The table gives calculated values of the density, volume per atom, density of states near the Fermi level and Fermi velocity for 8 crystals of two elements. The calculations were done in VASP with r2SCAN.

| crystal | density (g/cm³) | volume per atom (Å³) | DOS within 0.2 eV of the Fermi level (states/eV per atom) | mean Fermi velocity (×10⁵ m/s) |
|---|---|---|---|---|
| TaC (WC type) | 13.88 | 11.542 | 0.79 | 3.804 |
| RhPb (R-3m) | 13.06 | 19.719 | 0.51 | 6.473 |
| HoSb (rock salt) | 7.99 | 29.786 | 0.48 | 1.174 |
| InSn3 (Fm-3m) | 7.17 | 27.254 | 0.57 | 11.013 |
| NiSe (zinc blende) | 6.20 | 18.436 | 0.97 | 5.500 |
| ZrP2 (P6/mmm) | 5.18 | 16.365 | 0.54 | 7.790 |
| Al2Cu (Immm) | 4.57 | 14.220 | 0.33 | 11.172 |
| SiC (WC type) | 3.71 | 8.970 | 0.26 | 11.404 |

Crystals with a higher density mostly have a lower Fermi velocity, although this is a tendency and not a strict rule. An exception is TaC: its density is higher than that of HoSb (13.88 g/cm³ against 7.99 g/cm³), yet its Fermi velocity is higher (3.804 ×10⁵ m/s against 1.174 ×10⁵ m/s). The density ranges from 3.71 g/cm³ for SiC up to 13.88 g/cm³ for TaC.